We ran optB88-vdW calculations in SIESTA 5.4.2 for 6 films that contain phosphorus. The table shows the resulting electron affinity and ionisation energy. We did not relax the structures with the same method. The relaxation was done before, with PBE.

\begin{tabular}{lrrrr}
\hline
crystal & crystal structure & film & electron affinity (eV) & ionisation energy (eV) \\
\hline
Al2Ga3P5(11-20) & R3m & 5.8 Å & 5.030 & 5.625 \\
Al2GaP3(010) & Cc & 17.5 Å & 4.382 & 5.571 \\
AlGaInP3(010) & Imm2 & 8.0 Å & 4.144 & 5.450 \\
In2AsP(110) & I-42d & 4.3 Å & 3.543 & 5.288 \\
Al5Sb2P3(11-20) & R3m & 8.2 Å & 4.182 & 5.143 \\
ZrP2(010) & Pnma & 5.3 Å & 4.088 & 4.148 \\
\hline
\end{tabular}

Of all crystals in the table, Al2Ga3P5(11-20) has the highest ionisation energy (5.625 eV). ZrP2(010) has the lowest ionisation energy (4.148 eV). As a rule, a larger electron affinity comes with a higher ionisation energy. There may be exceptions. Not all crystals follow it. Al5Sb2P3(11-20) has a larger electron affinity than AlGaInP3(010), 4.182 eV versus 4.144 eV. Its ionisation energy, however, is lower: 5.143 eV versus 5.450 eV. Similar electron affinity does not mean similar ionisation energy. AlGaInP3(010) has 4.144 eV and ZrP2(010) has 4.088 eV. But the ionisation energy is 5.450 eV for AlGaInP3(010) and 4.148 eV for ZrP2(010).